Table of Young's modulus, maximum zone-centre phonon frequency without LO shift and longitudinal speed of sound for crystals that contain nickel

Here 14 crystals that contain nickel are listed with Young's modulus, maximum zone-centre phonon frequency without LO shift and longitudinal speed of sound. These values were calculated in the unnamed code with PBEsol.

```
crystal	Young's modulus (GPa)	max. phonon at Γ, no LO shift (cm⁻¹)	longitudinal speed of sound (km/s)
In4NiAg (P4/mmm)	75	188	3.7
ZnNiPb2 (P-3m1)	74	202	3.1
NiCuPd2Sn4 (C2/m)	100	236	4.3
NiCu2Sn (Amm2)	139	240	4.8
NbNiGe (P6_3mc)	232	275	5.9
NiRhRu2 (P3m1)	351	281	6.3
Ni3Sn2Te2 (R-3m)	93	288	3.9
TiAlNiCu (F-43m)	179	313	6.3
TiNiGe (P-62m)	223	313	6.3
AlNiCu (P3m1)	157	347	5.8
ThNi2Si2 (I4/mmm)	207	371	5.6
NiRuSi4 (P4/mmm)	135	394	6.6
Al6Ni3PtRu2 (P4/mmm)	230	400	6.2
Zn2Ni6C (Fm-3m)	229	701	6.1
```

At 6.6 km/s, NiRuSi4 has the highest longitudinal speed of sound in the table. At the other end stands ZnNiPb2, with 3.1 km/s. Crystals with a higher longitudinal speed of sound mostly have a higher Young's modulus as well. The rule has exceptions. Compare NiRuSi4 with NbNiGe. The longitudinal speed of sound of NiRuSi4 is higher: 6.6 km/s against 5.9 km/s. The Young's modulus of NiRuSi4 is lower: 135 GPa against 232 GPa. TiAlNiCu and Zn2Ni6C likewise run against the tendency. The longitudinal speed of sound of TiAlNiCu, 6.3 km/s, is higher than that of Zn2Ni6C, 6.1 km/s. The Young's modulus of TiAlNiCu, 179 GPa, is still lower than that of Zn2Ni6C, 229 GPa. Averaged over the 3 crystals that contain ruthenium, the longitudinal speed of sound is 6.4 km/s. Averaged over the others, it is 5.1 km/s. For NiRhRu2 the longitudinal speed of sound is 6.3 km/s, close to the 6.2 km/s of Al6Ni3PtRu2. The Young's modulus of NiRhRu2, 351 GPa, differs clearly from the 230 GPa of Al6Ni3PtRu2.

Not every crystal listed here is known to be makeable. Some exist only as calculated structures.